# Calculated minimum direct gaps for crystals that contain indium

The minimum direct gaps below were calculated for 11 crystals that contain indium with HSE06+D3(BJ)-ATM, using the unnamed plane-wave code. The structures were relaxed beforehand with PBEsol, a different method. The mean atomic mass follows from the formula alone and was not calculated.

```
crystal        structure  mean atomic mass (u)  minimum direct gap (eV)
In3Ag5O4              Cm                    79                     0.34
TaInN2              P3m1                    81                     0.44
In6SbAs2P3          P31m                    88                     0.62
AlIn2Sb3            Imm2                   104                     0.97
Al5In2Sb4AsP2         Cm                    71                     1.30
GaIn3P4              R3m                    67                     1.37
GaInCu2O4          P-3m1                    47                     2.98
Al3Ga2InN6            Cm                    35                     3.24
Ba3In2Cl2O5       I4/mmm                    66                     4.04
Ba3In2O5F2        I4/mmm                    63                     4.43
Sc2GaInO6             R3                    37                     5.58
```

Sc2GaInO6 has the largest minimum direct gap in the table, 5.58 eV, and In3Ag5O4 the smallest minimum direct gap, 0.34 eV. On the whole, the mean atomic mass is lower where the minimum direct gap is larger. AlIn2Sb3 goes against this: its minimum direct gap is larger than that of In3Ag5O4 (0.97 eV against 0.34 eV), yet its mean atomic mass is higher (104 u against 79 u). Averaged over the 5 crystals that contain oxygen, the minimum direct gap is 3.47 eV. For the others it is 1.32 eV.